## On the density, mean nearest-neighbour distance and density of states near the Fermi level of crystals that contain lanthanum

For 6 crystals that contain lanthanum, the table gives the density, mean nearest-neighbour distance and density of states near the Fermi level. The values come from calculations with LDA, carried out in VASP.

```
crystal             density (g/cm³)  mean nearest-neighbour distance (Å)  DOS within 0.2 eV of the Fermi level (states/eV per atom)
SrLa (CsCl type)                4.7                               3.7209                                                        1.7
LaGe2 (P6/mmm)                  6.9                               2.7637                                                        0.7
Sr2LaZrO6 (Fm-3m)               5.3                               2.2589                                                        0.6
LaTi3Si4 (Pm)                   4.9                               2.5192                                                        0.6
La2RuBiO6 (Fm-3m)               8.1                               2.1593                                                        0.5
Sr2LaNbO6 (P4/mmm)              5.4                               2.2234                                                        0.2
```

At 8.1 g/cm³, the density of La2RuBiO6 is the highest in the table. At the other end stands SrLa, with 4.7 g/cm³. On the whole, the crystals with the larger mean nearest-neighbour distance are those with the lower density. The tendency does not hold for LaGe2 and Sr2LaZrO6. Although the mean nearest-neighbour distance is larger for LaGe2, at 2.7637 Å compared with 2.2589 Å, its density of 6.9 g/cm³ is higher than the 5.3 g/cm³ of Sr2LaZrO6. Averaged over the 3 crystals that contain strontium, the density is 5.1 g/cm³. For the remaining crystals the mean is 6.6 g/cm³.

Volumes calculated with LDA are usually slightly smaller than measured ones. As a result, the densities are slightly too high.